Calculated mean nearest-neighbour distance and surface energy of films with (100) faces

The table below lists the mean nearest-neighbour distance and surface energy of 7 films with (100) faces, as calculated with PET-MAD-S 1.6 in UPET.

```
crystal,crystal structure,film,mean nearest-neighbour distance (Å),surface energy (J/m²)
HfSi(100),Pnma,13.8 Å,2.54,2.748
TiIrSi2(100),Pmn2_1,5.9 Å,2.47,1.560
Pt2SiGe(100),Pmn2_1,5.5 Å,2.42,1.417
GaInS3(100),C2/m,8.0 Å,2.35,0.315
GaCu2BS4(100),I-4,7.6 Å,2.02,1.106
CuAgO(100),P4_322,4.4 Å,1.91,0.845
Na4ZrCO6(100),C2,14.0 Å,1.81,0.566
```

A larger mean nearest-neighbour distance is, for the most part, accompanied by a higher surface energy. GaInS3(100) and CuAgO(100) form an exception: the larger mean nearest-neighbour distance belongs to GaInS3(100) (2.35 Å, compared with 1.91 Å), whereas its surface energy (0.315 J/m²) is lower than that of CuAgO(100) (0.845 J/m²).